We computed maximum atomic spin moments with r2SCAN in VASP for 7 crystals of space group Pmn2_1 that contain oxygen, and the table gives the results. Before these calculations, the crystal structures were relaxed with a different method, PBE+U. The mean atomic mass column is not a result of the calculations but follows from the formula.

```
crystal	max. spin moment of an atom (μB)	mean atomic mass (u)
Na3Li2CrO4	2.76	19.9
RbNbCr3O9	2.37	34.2
NaVCrO5	1.22	25.7
KVCrO5	1.90	27.8
LiVCrO5	1.90	23.7
MnTl5O4	3.64	114.1
CrAg5O4	1.79	65.5
```

The largest maximum atomic spin moment in the table belongs to MnTl5O4 (3.64 μB), the smallest to NaVCrO5 (1.22 μB). In this table, the maximum atomic spin moment and the mean atomic mass show no clear relation to each other. Taking the 3 crystals that contain vanadium on their own gives a mean maximum atomic spin moment of 1.67 μB, against 2.64 μB for the others.